## Calculated maximum zone-centre phonon frequency without LO shift, formation energy and minimum optical phonon frequency for crystals of space group Pmm2

The values of maximum zone-centre phonon frequency without LO shift, formation energy and minimum optical phonon frequency shown here for 7 crystals of space group Pmm2 come from PBE calculations carried out in VASP.

| crystal | max. phonon at Γ, no LO shift (cm⁻¹) | formation energy (eV/atom) | min. optical phonon at Γ (cm⁻¹) |
|---|---|---|---|
| SiSn | 377 | 0.15 | 44 |
| Mg2Zn2Te3Se | 277 | −0.72 | 48 |
| BeCdTeSe | 450 | −0.46 | 66 |
| AlGaSbP | 379 | −0.27 | 76 |
| AlNi2Sb | 312 | −0.21 | 103 |
| AlBSbP | 571 | 0.10 | 117 |
| MnIrB4 | 892 | −0.27 | 139 |

In this set, Mg2Zn2Te3Se has the lowest formation energy, at −0.72 eV/atom, and SiSn the highest formation energy, at 0.15 eV/atom. Set against each other, the formation energy and the maximum zone-centre phonon frequency without LO shift of these crystals show no clear connection.